For 7 crystals that contain hydrogen, we collect here the density of states near the Fermi level, maximum zone-centre phonon frequency without LO shift, mean nearest-neighbour distance and minimum optical phonon frequency as obtained from PBEsol calculations carried out in CP2K 2026.2.

```
crystal	structure	DOS within 0.2 eV of the Fermi level (states/eV per atom)	max. phonon at Γ, no LO shift (cm⁻¹)	mean nearest-neighbour distance (Å)	min. optical phonon at Γ (cm⁻¹)
Ag2H	CdI2 type	0.14	453	2.121	69.85
CaScGeH	P-6m2	0.14	1058	2.381	90.73
CaYGeH	P-6m2	0.14	1192	2.497	-89.28
LuH2	fluorite	0.19	1207	2.143	1009.14
ScH2	fluorite	0.23	1218	2.043	1024.32
TiH2	fluorite	0.56	1316	1.899	1158.88
NbH	I4/mmm	0.50	1728	1.934	-327.42
```

On the whole, the maximum zone-centre phonon frequency without LO shift is higher where the density of states near the Fermi level is higher, although the trend is not strict. Not every pair follows this pattern. Although TiH2 has a higher density of states near the Fermi level than NbH, 0.56 states/eV per atom versus 0.50 states/eV per atom, its maximum zone-centre phonon frequency without LO shift of 1316 cm⁻¹ is lower than that of NbH, which is 1728 cm⁻¹. Negative numbers in the phonon table follow a common convention: they denote imaginary frequencies. A structure with an imaginary frequency is not stable in the form considered here.